## Summary of work function and density of states near the Fermi level across films that contain zinc

The table lists work function and density of states near the Fermi level for 9 films that contain zinc, calculated with PBE in Quantum ESPRESSO. Structures were relaxed beforehand with PBEsol.

```
crystal         crystal structure                    film  work function (eV)  DOS within 0.2 eV of the Fermi level (states/eV per atom)
Sc2ZnPt(110)              Heusler                   6.9 Å                 3.7                                                      0.888
ScZn2Ag3(110)                   –  7 Å, Zn at the surface                 4.1                                                      0.639
ZnNiSn2(10-10)                  –  7 Å, Sn at the surface                 4.2                                                      0.559
ZnCu2(100)                 I4/mmm                   5.3 Å                 4.3                                                      0.322
Zn4Ni3Ag(010)                Cmmm                  18.0 Å                 4.4                                                      0.423
ZnAg3(111)             Cu3Au type                  11.5 Å                 4.5                                                      0.307
Ti2ZnPd(110)               P4/mmm                   9.0 Å                 4.5                                                      1.508
ZnNiTe2(10-10)              P-3m1                  11.0 Å                 4.7                                                      0.643
ZnCo2Ge(110)              Heusler                   6.0 Å                 4.8                                                      0.930
```

Across these entries the density of states near the Fermi level and the work function vary without a clear pattern between them. ZnCo2Ge(110) has the largest work function (4.8 eV), Sc2ZnPt(110) the smallest (3.7 eV).